Here are the calculated defect formation energy, outward shift of the neighbours and maximum shift of a host atom for 10 point defects in crystals that contain carbon, obtained with PET-OMat-S in UPET.

\begin{tabular}{lrrrrr}
\hline
crystal & crystal structure & defect & defect formation energy (eV) & mean outward shift of neighbours (Å) & max. shift of a host atom (Å) \\
\hline
ZrHfC2 & R-3m & Hf vacancy, cell of 27 atoms & 9.028 & 0.1 & 0.14 \\
Si4SnC5 & R3m & Si vacancy (site 1 of 4), cell of 39 atoms & 6.916 & 0.2 & 0.30 \\
NbSi3C4 & R3m & Si vacancy (site 1 of 3), cell of 31 atoms & 5.687 & 0.2 & 0.26 \\
Hf2InC & P6\_3/mmc & Hf vacancy, cell of 31 atoms & 4.638 & 0.1 & 0.11 \\
TaVC2 & R-3m & V vacancy, cell of 27 atoms & 3.784 & 0.0 & 0.08 \\
Si5PbC6 & Cm & C vacancy (site 5 of 6), cell of 23 atoms & 3.630 & 0.1 & 0.11 \\
Si7C & P-43m & Si vacancy (next to 4 Si), cell of 31 atoms & 2.039 & -0.3 & 0.46 \\
Si4GeSnC4 & P3m1 & Ge-on-Si antisite (site 2 of 4), cell of 30 atoms & 0.959 & 0.1 & 0.09 \\
NbMoCN & P3m1 & Nb-on-Mo antisite, cell of 36 atoms & -0.654 & 0.0 & 0.04 \\
TiNbC2 & P4/mmm & Ti-on-Nb antisite, cell of 32 atoms & -0.728 & 0.0 & 0.03 \\
\hline
\end{tabular}

The maximum shift of a host atom is largest for the Si vacancy in Si7C (0.46 Å) and smallest for the Ti-on-Nb antisite in TiNbC2 (0.03 Å). As a tendency, a larger maximum shift of a host atom goes with a higher defect formation energy.

An exception is the Si vacancy in Si7C: its maximum shift of a host atom is larger than that of the Hf vacancy in ZrHfC2 (0.46 Å against 0.14 Å), yet its defect formation energy is lower (2.039 eV against 9.028 eV). Averaged over the 5 crystals that contain silicon, the maximum shift of a host atom is 0.24 Å, against 0.08 Å for the rest.